**A table of net spin moment per atom and volume per atom for crystals of three elements**

For this table we took 12 crystals of three elements and ran PBE+U calculations in VASP to get their net spin moment per atom and volume per atom. The mean atomic mass was simply worked out from each formula and was not part of the calculated results.

| crystal | structure | net moment per atom (μB) | mean atomic mass (u) | volume per atom (Å³) |
|---|---|---|---|---|
| Co3PO7 | R3m | 0.0 | 29.07 | 11.37 |
| AlCo2O4 | Imma | 0.0 | 29.83 | 9.69 |
| CaNi4O6 | Cmcm | 0.5 | 33.71 | 10.17 |
| Eu2Mg17Ru4 | I-42m | 0.6 | 48.76 | 22.08 |
| Mn2Ge2O7 | C2/m | 0.7 | 33.38 | 12.64 |
| Cs4Mn2O5 | Cm | 0.7 | 65.59 | 30.77 |
| Mn3PdO7 | P2_1/m | 0.8 | 34.84 | 11.10 |
| Eu2Fe17C3 | R-3m | 1.0 | 58.61 | 12.47 |
| Mn4CdO8 | R-3m | 1.1 | 35.40 | 13.26 |
| EuIn4Au | Cmcm | 1.2 | 134.70 | 26.16 |
| Mn6WO12 | R-3 | 1.3 | 37.13 | 10.90 |
| Eu5Ta4O15 | P-3m1 | 1.5 | 71.82 | 13.71 |

Crystals whose volume per atom was larger usually had a mean atomic mass that was higher as well, with some exceptions. One exception was Mn2Ge2O7 against Mn6WO12. Mn2Ge2O7 had the larger volume per atom (12.64 Å³ against 10.90 Å³), yet its mean atomic mass was lower, 33.38 u against 37.13 u.

Another case like that was Co3PO7 versus CaNi4O6. The volume per atom of Co3PO7 came out at 11.37 Å³ and that of CaNi4O6 at 10.17 Å³, so Co3PO7 was ahead there, but the mean atomic mass of Co3PO7 was lower at 29.07 u, compared with 33.71 u for CaNi4O6. Averaged over the 9 crystals that contain oxygen, the volume per atom came to 13.73 Å³, and over the rest to 20.24 Å³.